### Calculated lattice parameter b and volume per atom of crystals of space group Fddd that contain oxygen

Calculations with PBE, run in SIESTA, supply the lattice parameter b and volume per atom of the 7 crystals of space group Fddd that contain oxygen in the table. The mean atomic mass does not come from the calculations but follows directly from the formula.

```
crystal  mean atomic mass (u)  b (Å)  volume per atom (Å³)
LiAuO                    73.3   8.29                 13.37
InOF                     49.9   8.59                 13.40
SiO2                     20.0   9.58                 14.13
Na2SO4                   20.3   9.86                 13.08
Na2SeO4                  27.0  10.32                 14.70
GeO2                     34.9  10.33                 17.17
SnO2                     50.2  11.53                 23.60
```

Of all entries, SnO2 shows the largest lattice parameter b (11.53 Å), while LiAuO shows the smallest (8.29 Å). Crystals with a larger volume per atom tend to have a larger lattice parameter b as well. One exception involves InOF and Na2SO4. Although InOF has the larger volume per atom, with 13.40 Å³ against 13.08 Å³, its lattice parameter b of 8.59 Å is smaller than that of Na2SO4, 9.86 Å. Down one group of the periodic table, with only one element changing, the lattice parameter b rises at each step: SiO2 9.58 Å, GeO2 10.33 Å, SnO2 11.53 Å.